Each row gives gap between filled and empty levels, substitution energy and maximum atomic spin moment for one of 10 iron-doped crystals that contain oxygen. The values come from PBEsol calculations in the unnamed code.

| crystal | crystal structure | defect | gap between filled and empty levels (eV) | substitution energy (eV) | max. spin moment of an atom (μB) |
|---|---|---|---|---|---|
| La2Ti2O7 | Cmc2_1 | Fe-doped, cell of 44 atoms | 0.506 | 6.18 | 2.74 |
| GeO2 | P4_12_12 | Fe-doped, cell of 24 atoms | 0.936 | 2.59 | 2.85 |
| SiO2 | P3_221 | Fe-doped, cell of 27 atoms | 0.749 | 6.48 | 2.88 |
| HfO2 | P4_2/nmc | Fe-doped, cell of 48 atoms | 0.896 | 8.09 | 2.99 |
| LiTaO3 | R3c | Fe-doped, cell of 40 atoms | 0.000 | 4.17 | 3.05 |
| CaV2O5 | Pmmn | Fe-doped, cell of 32 atoms | 0.000 | 2.93 | 3.42 |
| Li4Co3OF8 | Cm | Fe-doped, cell of 48 atoms | 0.051 | -0.65 | 3.47 |
| MgVO3 | Cmcm | Fe-doped, cell of 40 atoms | 0.000 | 3.73 | 3.54 |
| NiMoO4 | P2/c | Fe-doped, cell of 24 atoms | 0.000 | -0.87 | 3.58 |
| Ni2SiO4 | spinel | Fe-doped, cell of 28 atoms | 0.000 | -0.50 | 3.60 |

The gap between filled and empty levels and the maximum atomic spin moment tend to move in opposite directions in this table. An exception: Fe-doped HfO2 has a larger gap between filled and empty levels than Fe-doped La2Ti2O7 (0.896 eV against 0.506 eV), yet its maximum atomic spin moment of 2.99 μB is larger than the 2.74 μB of Fe-doped La2Ti2O7. Fe-doped Li4Co3OF8 and Fe-doped LiTaO3 also break the trend. The gap between filled and empty levels is larger for Fe-doped Li4Co3OF8: 0.051 eV against 0.000 eV. The maximum atomic spin moment of Fe-doped Li4Co3OF8 is nevertheless larger than that of Fe-doped LiTaO3, at 3.47 μB against 3.05 μB. The energies below are for neutral defects, with atoms exchanged with the pure elements.